### Films with (11-20) faces compared by mean nearest-neighbour distance, minimum direct gap and ionisation energy

The table lists the mean nearest-neighbour distance, minimum direct gap and ionisation energy of 15 films with (11-20) faces, calculated with WC in SIESTA 5.4.2.

| crystal | crystal structure | film | mean nearest-neighbour distance (Å) | minimum direct gap (eV) | ionisation energy (eV) |
|---|---|---|---|---|---|
| SrCuSb(11-20) | P6_3/mmc | 4.5 Å | 2.6986 | 1.3 | 3.657 |
| CsBiBrF5(11-20) | – | 8 Å, Br at the surface | 2.2529 | 1.3 | 7.378 |
| Ge4SnTe4S(11-20) | R3m | 4.2 Å | 2.7084 | 0.8 | 4.644 |
| K4NaCl5(11-20) | R-3m | 4.4 Å | 2.8654 | 5.2 | 5.800 |
| SnPbTeS(11-20) | R3m | 6.5 Å | 2.7613 | 0.6 | 4.415 |
| GaInAsP(11-20) | R3m | 6.1 Å | 2.4554 | 0.6 | 5.021 |
| SnPbSeS(11-20) | R3m | 10.5 Å | 2.7239 | 0.7 | 4.291 |
| MgZn2N2(11-20) | P-3m1 | 6.6 Å | 1.9013 | 0.8 | 4.183 |
| ZnSnTeC(11-20) | R3m | 3.8 Å | 2.1583 | 1.5 | 5.125 |
| In2SbAs(11-20) | R3m | 6.7 Å | 2.7037 | 0.6 | 4.684 |
| CdZnS2(11-20) | P3m1 | 5.9 Å | 2.3485 | 2.5 | 6.046 |
| LuF3(11-20) | P-3m1 | 3.9 Å | 2.1378 | 7.1 | 9.026 |
| CsBiF6(11-20) | – | 8 Å, F at the surface | 2.1734 | 2.6 | 9.300 |
| AlInAs2(11-20) | R3m | 4.2 Å | 2.4790 | 1.9 | 5.304 |
| BaAgAs(11-20) | P6_3/mmc | 4.6 Å | 2.7873 | 1.0 | 3.167 |

Crystals with a higher ionisation energy mostly have a larger minimum direct gap. The tendency does not hold for GaInAsP(11-20) against SrCuSb(11-20). With an ionisation energy of 5.021 eV against 3.657 eV, GaInAsP(11-20) still has a minimum direct gap of 0.6 eV, which is smaller than the 1.3 eV of SrCuSb(11-20). The ionisation energy ranges from 3.167 eV for BaAgAs(11-20) to 9.300 eV for CsBiF6(11-20).